The table below lists the distance to the site's neighbours and change in volume per atom of 12 point defects in crystals that contain silicon, all calculated with LDA in CP2K 2026.2.

\begin{tabular}{lrrrr}
\hline
crystal & crystal structure & defect & mean distance to neighbours (Å) & change in volume (\%) \\
\hline
Si4GeSn3 & P-43m & 12.5\% Ga & 2.5236 & 0.69 \\
Si7Ge3 & Cm & Sb-doped, cell of 30 atoms & 2.5596 & 1.22 \\
Si2GeSn & P3m1 & 25\% Bi & 2.6588 & 1.86 \\
Si3C2 & R3m & 6.25\% B & 1.6407 & 1.25 \\
SiC & zinc blende & In-doped, cell of 32 atoms & 2.1187 & 3.08 \\
Si4Ge3Sn & Pmm2 & 25\% P, +4.5\% biaxial strain in the (010) plane & 2.4779 & -1.04 \\
NiSi2 & fluorite & 25\% Cu & 2.3722 & 3.59 \\
Si7C & Amm2 & Sb-doped, cell of 32 atoms & 2.5843 & 2.48 \\
Si7Ge & Amm2 & In-doped, cell of 32 atoms & 2.5182 & 1.44 \\
CoNi3Si8 & Cmmm & 12.5\% Ge & 2.5372 & 2.08 \\
Si & Ia-3 & 3.12\% Bi & 2.6579 & 2.17 \\
SiGe6 & Cm & Al-doped, cell of 28 atoms & 2.4298 & 0.47 \\
\hline
\end{tabular}

If you compare the change in volume per atom with the distance to the site's neighbours crystal by crystal, no clear trend appears. Although the distance to the site's neighbours is almost equal for Si4Ge3Sn with 25% P (2.4779 Å) and In-doped Si7Ge (2.5182 Å), their change in volume per atom differs clearly, −1.04 % against 1.44 %. At one end of the range is Si2GeSn with 25% Bi, whose distance to the site's neighbours is largest in the table at 2.6588 Å, and at the other end is Si3C2 with 6.25% B, whose distance to the site's neighbours is smallest, at 1.6407 Å.